Data for crystals of space group P-43m: calculated heat capacity at 300 K and longitudinal speed of sound

The following data cover 9 crystals of space group P-43m. For each, the table gives the heat capacity at 300 K and longitudinal speed of sound, calculated with PBEsol in VASP 6.6.1.

| crystal | isobaric heat capacity at 300 K (J/(K·mol of atoms)) | longitudinal speed of sound (km/s) |
|---|---|---|
| Hg4Te3Se | 25 | 2.8 |
| MgHg3Te4 | 24 | 2.9 |
| Cd3HgSe4 | 24 | 3.4 |
| SiSn7 | 24 | 3.8 |
| Cu3PSe4 | 24 | 4.4 |
| ZnCd3S4 | 23 | 4.5 |
| Ga3InAs4 | 24 | 4.6 |
| Zn4S3O | 22 | 5.5 |
| Li4Al4SiGe3 | 22 | 6.6 |

Among these crystals the longitudinal speed of sound is highest for Li4Al4SiGe3 and lowest for Hg4Te3Se, with values of 6.6 km/s and 2.8 km/s. As a rule, crystals with a higher heat capacity at 300 K have a lower longitudinal speed of sound, though the tendency is not strict. One exception is Ga3InAs4. Its heat capacity at 300 K is higher than that of ZnCd3S4 (24 J/(K·mol of atoms) against 23 J/(K·mol of atoms)), yet its longitudinal speed of sound is higher (4.6 km/s against 4.5 km/s). A mean longitudinal speed of sound of 3.0 km/s is found for the 3 crystals that contain mercury, against 4.9 km/s for all other crystals in the table.